For 10 crystals that contain molybdenum, the table shows the minimum direct gaps. These were obtained from PBE calculations in GPAW. Before these calculations, the structures were relaxed with rVV10. The mean atomic mass in the table was not calculated. It is taken from the formula.

```
crystal   structure  minimum direct gap (eV)  mean atomic mass (u)
WMoO6        Pmc2_1                    2.138                 46.97
WMoO6        Pmn2_1                    2.001                 46.97
Mo2SeS3        P3m1                    1.121                 61.18
MoSe2      P6_3/mmc                    1.276                 84.63
MoSe2           R3m                    1.335                 84.63
W3MoSe8       P-6m2                    1.121                106.60
Mo2Te3Se       P3m1                    0.512                108.95
MoTe2      P6_3/mmc                    0.903                117.05
WMo3Te8        Pmm2                    0.826                124.37
W3MoTe8       P-6m2                    0.782                139.02
```

The minimum direct gap is largest for WMoO6 (Pmc2_1), with 2.138 eV. It is smallest for Mo2Te3Se, with 0.512 eV. The mean atomic mass and the minimum direct gap tend to move in opposite directions. Where the mean atomic mass is higher, the minimum direct gap is mostly smaller. The tendency fails for WMo3Te8 and Mo2Te3Se. Of the two, WMo3Te8 has the higher mean atomic mass, with 124.37 u against 108.95 u. But the minimum direct gap of WMo3Te8 is larger: 0.826 eV against 0.512 eV. The minimum direct gap averages 0.756 eV over the 4 crystals that contain tellurium. Over the rest it averages 1.499 eV.